The table lists the electron affinity and ionisation energy of 9 films with (100) faces that contain sulfur, calculated with PBEsol in VASP. Geometries come from a separate, earlier relaxation with PBE.

```
crystal	crystal structure	film	electron affinity (eV)	ionisation energy (eV)
PdPtS2(100)	P2/m	15.3 Å	5.4	5.46
BaZrS3(100)	Pnma	10.8 Å	4.8	5.77
In2SeS(100)	Pmn2_1	8.2 Å	4.5	5.74
Cd3TeSeS(100)	Imm2	8.9 Å	4.4	5.47
Sn2SeS(100)	Pmn2_1	6.2 Å	4.4	5.16
In2TeS(100)	Pmn2_1	8.5 Å	4.2	5.34
Zn3Te2S(100)	I-4m2	6.3 Å	3.9	5.25
Cd3Te2S(100)	I-4m2	4.5 Å	3.8	5.40
SnPb4SeS4(100)	I4mm	8.5 Å	3.5	4.66
```

The ionisation energy ranges from 4.66 eV for SnPb4SeS4(100) to 5.77 eV for BaZrS3(100). Ordered by electron affinity, the crystals fall roughly into the same order of ionisation energy. The trend does not hold for Sn2SeS(100) relative to Cd3Te2S(100). The electron affinity is larger for Sn2SeS(100) (4.4 eV) than for Cd3Te2S(100) (3.8 eV), while the ionisation energy is lower for Sn2SeS(100) (5.16 eV) than for Cd3Te2S(100) (5.40 eV).